# Calculated values of densities of states near the Fermi level, crystals of four elements

This table collects calculated densities of states near the Fermi level for 16 crystals of four elements. The calculations used r2SCAN+rVV10 and were carried out in VASP 6.6.1. Geometries come from a prior relaxation with PBE+D3(BJ). The mean atomic mass is not a calculated result but follows directly from the formula.

<table>
<tr><th>crystal</th><th>structure</th><th>DOS within 0.2 eV of the Fermi level (states/eV per atom)</th><th>mean atomic mass (u)</th></tr>
<tr><td>Hf2TaSe3S3</td><td>P3m1</td><td>0.277</td><td>97</td></tr>
<tr><td>AlInB2N4</td><td>P3m1</td><td>0.268</td><td>27</td></tr>
<tr><td>ScTaAs2Cl2</td><td>P2/m</td><td>0.366</td><td>74</td></tr>
<tr><td>NbMoSe2S2</td><td>P3m1</td><td>0.451</td><td>68</td></tr>
<tr><td>InB3PN3</td><td>P3m1</td><td>0.238</td><td>28</td></tr>
<tr><td>ZrSnTe2Se2</td><td>P2/m</td><td>0.319</td><td>104</td></tr>
<tr><td>WSnSeS3</td><td>P3m1</td><td>0.248</td><td>80</td></tr>
<tr><td>VGaSe2S2</td><td>Pm</td><td>0.403</td><td>57</td></tr>
<tr><td>ZrMoTeS3</td><td>P3m1</td><td>0.595</td><td>68</td></tr>
<tr><td>AlBAsN</td><td>Pmm2</td><td>0.191</td><td>32</td></tr>
<tr><td>TiReTeS3</td><td>P3m1</td><td>0.703</td><td>76</td></tr>
<tr><td>ZrSnTeSe3</td><td>P3m1</td><td>0.113</td><td>96</td></tr>
<tr><td>HfSnP2Br2</td><td>Pm</td><td>0.263</td><td>86</td></tr>
<tr><td>SiSnTe2S2</td><td>Pm</td><td>0.317</td><td>78</td></tr>
<tr><td>TaMoSe2S2</td><td>P3m1</td><td>0.412</td><td>83</td></tr>
<tr><td>AgSbPCl</td><td>Amm2</td><td>0.184</td><td>74</td></tr>
</table>

No consistent trend links the mean atomic mass to the density of states near the Fermi level across these crystals. Of the crystals in the table, TiReTeS3 has the highest density of states near the Fermi level, at 0.703 states/eV per atom, and ZrSnTeSe3 has the lowest density of states near the Fermi level, at 0.113 states/eV per atom.